Crystals that contain potassium, band gap, minimum optical phonon frequency and volume per atom from calculation

For 8 crystals that contain potassium, the band gap, minimum optical phonon frequency and volume per atom given below were calculated with PBE using the unnamed plane-wave code.

| crystal | band gap (eV) | min. optical phonon at Γ (cm⁻¹) | volume per atom (Å³) |
|---|---|---|---|
| KNb2AlO6 (P4/mmm) | 0.000 | -180.22 | 13.018 |
| RbKCd2O3 (R-3m) | 0.000 | -168.23 | 29.695 |
| KLaHf2O6 (P4/mmm) | 3.381 | -73.97 | 14.147 |
| K2SnPbCl6 (P4/mmm) | 1.400 | -60.73 | 35.931 |
| KIn9Co2 (P6/mmm) | 0.000 | 28.26 | 24.358 |
| K4ZnSbAs (R3m) | 0.766 | 29.81 | 40.679 |
| K4ZnAsP (R3m) | 0.820 | 43.48 | 36.205 |
| K2NaInAs2 (Ibam) | 0.607 | 65.58 | 30.290 |

Crystals with a larger volume per atom generally have a higher minimum optical phonon frequency. The tendency does not hold for K4ZnSbAs and K2NaInAs2: the volume per atom of K4ZnSbAs is larger (40.679 Å³ against 30.290 Å³), while its minimum optical phonon frequency is lower (29.81 cm⁻¹ against 65.58 cm⁻¹).

The 3 crystals that contain oxygen have a mean minimum optical phonon frequency of -140.81 cm⁻¹, the others one of 21.28 cm⁻¹. The volume per atom of K2SnPbCl6 (35.931 Å³) is close to that of K4ZnAsP (36.205 Å³), while the minimum optical phonon frequency is -60.73 cm⁻¹ and 43.48 cm⁻¹ respectively. Any negative entry in the phonon frequency table stands for an imaginary frequency and marks the structure as not stable in this form.